Calculated density of states near the Fermi level, work function and mean nearest-neighbour distance for a set of films with (110) faces that contain ruthenium

The density of states near the Fermi level, work function and mean nearest-neighbour distance of 10 films with (110) faces that contain ruthenium were determined by PBEsol calculations in GPAW 26.7.0 and are presented below.

```
crystal         crystal structure                     film  DOS within 0.2 eV of the Fermi level (states/eV per atom)  work function (eV)  mean nearest-neighbour distance (Å)
HfAlRu2(110)                    –   9 Å, Al at the surface                                                      0.569                4.66                                2.616
TiRu(110)               CsCl type                   10.8 Å                                                      0.678                4.59                                2.589
CoRuSiGe(110)                P4mm                    8.8 Å                                                      0.897                4.82                                2.334
Zr5Ru3Mo2(110)                  –  11 Å, Mo at the surface                                                      0.911                4.50                                2.795
FeRu2Sn(110)              Heusler                    8.7 Å                                                      1.040                4.67                                2.570
ZnRu2Si(110)               P4/mmm                    6.2 Å                                                      1.051                4.85                                2.488
Fe5Ru2(110)                     –  14 Å, Ru at the surface                                                      1.094                5.31                                2.425
ScRu(110)               CsCl type                    6.7 Å                                                      1.173                4.30                                2.700
IrRu2Ge(110)                    –   8 Å, Ge at the surface                                                      1.264                4.58                                2.654
TaVRu2(110)                P4/mmm                    4.1 Å                                                      1.264                4.55                                2.516
```

The work function generally runs counter to the mean nearest-neighbour distance, being smaller in crystals whose mean nearest-neighbour distance is larger. This tendency is not without exceptions. Although HfAlRu2(110) has the larger mean nearest-neighbour distance (2.616 Å against 2.516 Å for TaVRu2(110)), its work function of 4.66 eV is larger than that of TaVRu2(110), 4.55 eV.